Results for crystals of space group C2/m: volume per atom and Fermi velocity

Each row of the table is one of 9 crystals of space group C2/m. The columns give the volume per atom and Fermi velocity. All entries were obtained with r2SCAN in the unnamed plane-wave code.

```
crystal,volume per atom (Å³),mean Fermi velocity (×10⁵ m/s)
Na,37.727,10.457
InSb,27.228,11.980
GaAlSb2,23.268,10.560
Ta2I,21.403,3.927
GaInAs2,20.895,7.211
AgHgPd2,16.799,6.282
TiNbMo2,16.264,4.706
Al2PtRh,14.359,5.470
Al2NiRh,13.082,4.589
```

The Fermi velocity ranges from 3.927 ×10⁵ m/s for Ta2I to 11.980 ×10⁵ m/s for InSb. The table shows a tendency. A higher Fermi velocity usually comes with a larger volume per atom. Compare Al2PtRh with Ta2I. Al2PtRh has the higher Fermi velocity of the two, 5.470 ×10⁵ m/s against 3.927 ×10⁵ m/s. Its volume per atom is still smaller, 14.359 Å³ against 21.403 Å³. This pair is an exception. The Fermi velocity is almost equal for Na and GaAlSb2, at 10.457 ×10⁵ m/s and 10.560 ×10⁵ m/s. The volume per atom is not. It is 37.727 Å³ for Na and 23.268 Å³ for GaAlSb2.